## Density of states near the Fermi level, minimum optical phonon frequency and maximum zone-centre phonon frequency without LO shift for a set of crystals of space group I4/mmm

The density of states near the Fermi level, minimum optical phonon frequency and maximum zone-centre phonon frequency without LO shift in this table were calculated for 11 crystals of space group I4/mmm with LDA. The calculations were run in SIESTA 5.4.2.

```json
[
  {"crystal": "MoSi2", "DOS within 0.2 eV of the Fermi level (states/eV per atom)": 0.1, "min. optical phonon at Γ (cm⁻¹)": 280, "max. phonon at Γ, no LO shift (cm⁻¹)": 445},
  {"crystal": "WSi2", "DOS within 0.2 eV of the Fermi level (states/eV per atom)": 0.1, "min. optical phonon at Γ (cm⁻¹)": 264, "max. phonon at Γ, no LO shift (cm⁻¹)": 459},
  {"crystal": "SrN2", "DOS within 0.2 eV of the Fermi level (states/eV per atom)": 0.5, "min. optical phonon at Γ (cm⁻¹)": 260, "max. phonon at Γ, no LO shift (cm⁻¹)": 1542},
  {"crystal": "WGe2", "DOS within 0.2 eV of the Fermi level (states/eV per atom)": 0.3, "min. optical phonon at Γ (cm⁻¹)": 175, "max. phonon at Γ, no LO shift (cm⁻¹)": 279},
  {"crystal": "MgN2", "DOS within 0.2 eV of the Fermi level (states/eV per atom)": 0.5, "min. optical phonon at Γ (cm⁻¹)": 168, "max. phonon at Γ, no LO shift (cm⁻¹)": 1497},
  {"crystal": "TaAl3", "DOS within 0.2 eV of the Fermi level (states/eV per atom)": 0.1, "min. optical phonon at Γ (cm⁻¹)": 162, "max. phonon at Γ, no LO shift (cm⁻¹)": 372},
  {"crystal": "Cr2In", "DOS within 0.2 eV of the Fermi level (states/eV per atom)": 0.9, "min. optical phonon at Γ (cm⁻¹)": 162, "max. phonon at Γ, no LO shift (cm⁻¹)": 355},
  {"crystal": "Zr2Ag", "DOS within 0.2 eV of the Fermi level (states/eV per atom)": 0.6, "min. optical phonon at Γ (cm⁻¹)": 130, "max. phonon at Γ, no LO shift (cm⁻¹)": 211},
  {"crystal": "Zr2Au", "DOS within 0.2 eV of the Fermi level (states/eV per atom)": 0.5, "min. optical phonon at Γ (cm⁻¹)": 104, "max. phonon at Γ, no LO shift (cm⁻¹)": 223},
  {"crystal": "Al7Ni", "DOS within 0.2 eV of the Fermi level (states/eV per atom)": 0.3, "min. optical phonon at Γ (cm⁻¹)": 82, "max. phonon at Γ, no LO shift (cm⁻¹)": 379},
  {"crystal": "Ag2PdH4", "DOS within 0.2 eV of the Fermi level (states/eV per atom)": 0.1, "min. optical phonon at Γ (cm⁻¹)": -341, "max. phonon at Γ, no LO shift (cm⁻¹)": 1659}
]
```

The minimum optical phonon frequency ranges from -341 cm⁻¹ for Ag2PdH4 to 280 cm⁻¹ for MoSi2. No clear connection between the minimum optical phonon frequency and the maximum zone-centre phonon frequency without LO shift can be seen among these crystals. WSi2 and SrN2 have nearly the same minimum optical phonon frequency, 264 cm⁻¹ and 260 cm⁻¹, but clearly different maximum zone-centre phonon frequencies without LO shift, 459 cm⁻¹ and 1542 cm⁻¹.

Negative entries in the phonon table are used to denote imaginary frequencies. Where such a frequency appears, the structure is not stable as given.